Crystals that contain chromium: maximum atomic spin moment and volume per atom

We ran PBE calculations in Quantum ESPRESSO for 10 crystals that contain chromium. The table shows the resulting maximum atomic spin moment and volume per atom. The mean atomic mass is not a calculated result. It follows from the formula.

| crystal | max. spin moment of an atom (μB) | mean atomic mass (u) | volume per atom (Å³) |
|---|---|---|---|
| Cr5NiTe6 (P-3m1) | 3.6 | 90.36 | 22.286 |
| CrAu4 (I4/m) | 3.6 | 167.98 | 17.343 |
| Cr4FeCuS8 (F-43m) | 3.0 | 41.70 | 17.385 |
| Cr4AlCuS8 (F-43m) | 2.7 | 39.64 | 17.644 |
| MgCr2O4 (spinel) | 2.5 | 27.47 | 10.671 |
| CrAuO2 (R-3m) | 2.4 | 70.24 | 12.305 |
| Cr2BiPO6 (R3) | 2.3 | 43.99 | 12.521 |
| Cr3MoO8 (Cmmm) | 2.1 | 31.66 | 10.238 |
| Cr3SnO8 (Pmmm) | 1.8 | 33.56 | 10.447 |
| TiCr4CN4 (P3m1) | 0.3 | 32.39 | 8.496 |

The volume per atom tends to follow the maximum atomic spin moment. Higher values of one mostly come with higher values of the other. Compare CrAu4 (maximum atomic spin moment 3.6 μB, volume per atom 17.343 Å³) with Cr4AlCuS8 (maximum atomic spin moment 2.7 μB, volume per atom 17.644 Å³). Here the crystal with the larger maximum atomic spin moment has the smaller volume per atom. The comparison of MgCr2O4 with Cr2BiPO6 gives one more exception. Here MgCr2O4 has the larger maximum atomic spin moment of the two, at 2.5 μB compared with 2.3 μB. But MgCr2O4 has a smaller volume per atom, at 10.671 Å³ compared with 12.521 Å³ for Cr2BiPO6.